**Calculated values of lattice parameter c, lattice parameter b and volume per atom for crystals of space group Cmm2 that contain tellurium**

The table lists the lattice parameter c, lattice parameter b and volume per atom of 6 crystals of space group Cmm2 that contain tellurium, which we calculate with r2SCAN in the unnamed code.

```
crystal      c (Å)   b (Å)  volume per atom (Å³)
TaAu3Te2S2    6.07   8.917                28.367
BaZrAg2Te4    5.99  10.642                35.233
ZnCd3Te2S2    6.06   8.715                28.364
ZnCd3Te2Se2   6.21   8.861                30.240
Zn3CdTe2Se2   5.99   8.535                27.102
SrZrAg2Te4    5.38  10.330                32.051
```

BaZrAg2Te4 has the largest volume per atom in the table, 35.233 Å³, and Zn3CdTe2Se2 has the smallest volume per atom, 27.102 Å³. In most cases, a larger volume per atom goes with a larger lattice parameter b.

ZnCd3Te2Se2 and TaAu3Te2S2 go against this tendency: ZnCd3Te2Se2 has the larger volume per atom (30.240 Å³ against 28.367 Å³), yet its lattice parameter b is smaller, 8.861 Å against 8.917 Å. The 3 crystals that contain cadmium have a mean volume per atom of 28.569 Å³, the others one of 31.884 Å³.

Calculations of this kind do not show whether all of these crystals can be made, and some exist only on paper.